## Selected crystals of space group P6_3mc: calculated effective hole mass, effective electron mass and minimum direct gap

The table lists the effective hole mass, effective electron mass and minimum direct gap of 6 crystals of space group P6_3mc, calculated with r2SCAN+rVV10 in VASP 6.6.1. The atomic positions and cell shapes come from an earlier relaxation with PBE+D3(BJ). Mean atomic mass: computed from the formula, independent of the calculations.

\begin{tabular}{lrrrr}
\hline
crystal & hole mass (mₑ) & mean atomic mass (u) & electron mass (mₑ) & minimum direct gap (eV) \\
\hline
Al2SeS & 0.53 & 41.2 & 0.5 & 2.679 \\
GaS & 0.43 & 50.9 & 0.5 & 2.099 \\
GaInS2 & 0.36 & 62.2 & 0.2 & 1.400 \\
MoSeS & 0.74 & 69.0 & 0.5 & 1.705 \\
GaInSe2 & 0.21 & 85.6 & 0.1 & 0.799 \\
WSeS & 0.67 & 98.3 & 0.5 & 1.843 \\
\hline
\end{tabular}

- No crystal in the table exceeds Al2SeS in minimum direct gap (2.679 eV), and none falls below GaInSe2 (0.799 eV).
- The table shows a broad positive relation between effective electron mass and minimum direct gap: a larger effective electron mass usually accompanies a larger minimum direct gap.
- Within the table, the 3 crystals that contain gallium show a mean minimum direct gap of 1.433 eV, compared with 2.076 eV for those that do not.